Crystals of four elements compared by density and volume per atom

For 14 crystals of four elements, the density and volume per atom below were computed with SevenNet-0 using SevenNet.

\begin{tabular}{lrr}
\hline
crystal & density (g/cm³) & volume per atom (Å³) \\
\hline
Zr2HfGeO8 (Pmm2) & 6.89 & 11.3 \\
Cd5HgTe5Se (Cm) & 5.78 & 35.4 \\
Y2NbSbO8 (C2) & 5.65 & 12.7 \\
SmTi2AlN (P4/mmm) & 5.49 & 17.4 \\
Cu2HgSnS4 (I-4) & 5.43 & 22.0 \\
MgZn3Cd2O6 (P31m) & 5.42 & 13.8 \\
In5Sb2As2P (R3m) & 5.24 & 31.6 \\
Na2TiWO6 (P4/mmm) & 5.16 & 12.0 \\
MgZnSnSe4 (C2/m) & 4.93 & 25.3 \\
AlGa3As3P (Pm) & 4.45 & 22.9 \\
Sc3Si2N3O4 (I-4m2) & 4.24 & 9.7 \\
KAgHN (R3m) & 3.97 & 16.9 \\
Rb2Al2Sb2O7 (P-3m1) & 3.93 & 18.9 \\
Ca6As2Br3Cl3 (P4mm) & 3.02 & 28.9 \\
\hline
\end{tabular}

The density ranges from 3.02 g/cm³ for Ca6As2Br3Cl3 to 6.89 g/cm³ for Zr2HfGeO8. Here density and volume per atom vary without a clear connection. Dividing the mean atomic mass by the volume per atom gives the density. For u and Å³, the factor 1.6605 converts the result to g/cm³. Averaged over the 3 crystals that contain arsenic, the density is 4.24 g/cm³, against 5.17 g/cm³ for the remainder. In5Sb2As2P and Na2TiWO6 almost match in density (5.24 g/cm³ against 5.16 g/cm³). Their volumes per atom, 31.6 Å³ and 12.0 Å³, do not.